Crystals that contain lead: mean nearest-neighbour distance and Fermi velocity

Values of mean nearest-neighbour distance and Fermi velocity for 6 crystals that contain lead follow. They were calculated with vdW-DF-C09 in SIESTA.

```
crystal  structure  mean nearest-neighbour distance (Å)  mean Fermi velocity (×10⁵ m/s)
InCuPb2     P4/mmm                                 3.23                           9.775
AgPb     CsCl type                                 3.11                          11.457
PdPb2       I4/mmm                                 2.97                           8.001
SiPbSb2        R3m                                 2.70                           5.212
SiPbAs2        R3m                                 2.48                           3.739
Si3Pb         P3m1                                 2.45                           3.928
```

- The mean nearest-neighbour distance ranges from 2.45 Å for Si3Pb to 3.23 Å for InCuPb2.
- A larger mean nearest-neighbour distance tends to go with a higher Fermi velocity, with some exceptions.
- The trend does not hold for InCuPb2 and AgPb. InCuPb2 has the larger mean nearest-neighbour distance, 3.23 Å against 3.11 Å, but its Fermi velocity is lower, 9.775 ×10⁵ m/s against 11.457 ×10⁵ m/s.